### Results for films with (111) faces: density of states near the Fermi level and work function

The table lists the density of states near the Fermi level and work function of 18 films with (111) faces, calculated with PBEsol in VASP.

| crystal | crystal structure | film | DOS within 0.2 eV of the Fermi level (states/eV per atom) | work function (eV) |
|---|---|---|---|---|
| Sn(111) | fcc | 16.4 Å | 0.565 | 4.1 |
| MnNi3(111) | – | 8 Å, Ni at the surface | 1.211 | 4.9 |
| Zr(111) | fcc | 12.9 Å | 1.404 | 4.3 |
| Pt(111) | – | 14 Å, Pt at the surface | 1.870 | 5.9 |
| V7W2(111) | – | 8 Å, W at the surface | 1.081 | 4.2 |
| NiCu3(111) | – | 8 Å, Cu at the surface | 0.503 | 5.0 |
| PtRu3(111) | Cu3Au type | 4.4 Å | 1.498 | 5.3 |
| Rb2SbCl6(111) | – | 12 Å, Rb at the surface | 0.375 | 5.2 |
| TiNi3(111) | Cu3Au type | 8.2 Å | 0.926 | 5.0 |
| AcH2(111) | fluorite | 10.1 Å | 0.205 | 2.5 |
| Au(111) | bcc | 3.7 Å | 0.409 | 5.2 |
| NiW3(111) | Cu3Au type | 8.9 Å | 1.109 | 5.1 |
| InPt3(111) | Cu3Au type | 6.9 Å | 0.941 | 5.1 |
| Co3Au(111) | Cu3Au type | 6.3 Å | 0.872 | 5.2 |
| NiSi2(111) | – | 9 Å, Si at the surface | 0.339 | 4.5 |
| Mg2Sc9In(111) | – | 8 Å, Mg at the surface | 1.728 | 3.8 |
| AuBi2(111) | – | 8 Å, Bi at the surface | 0.477 | 4.1 |
| CuAu3(111) | Cu3Au type | 9.2 Å | 0.232 | 5.1 |

- The table shows no clear relation between work function and density of states near the Fermi level.
- For Au(111) and NiW3(111), the work function is almost the same (5.2 eV and 5.1 eV), while the density of states near the Fermi level is 0.409 states/eV per atom for the first and 1.109 states/eV per atom for the second.
- The largest work function in the table belongs to Pt(111), the smallest work function to AcH2(111).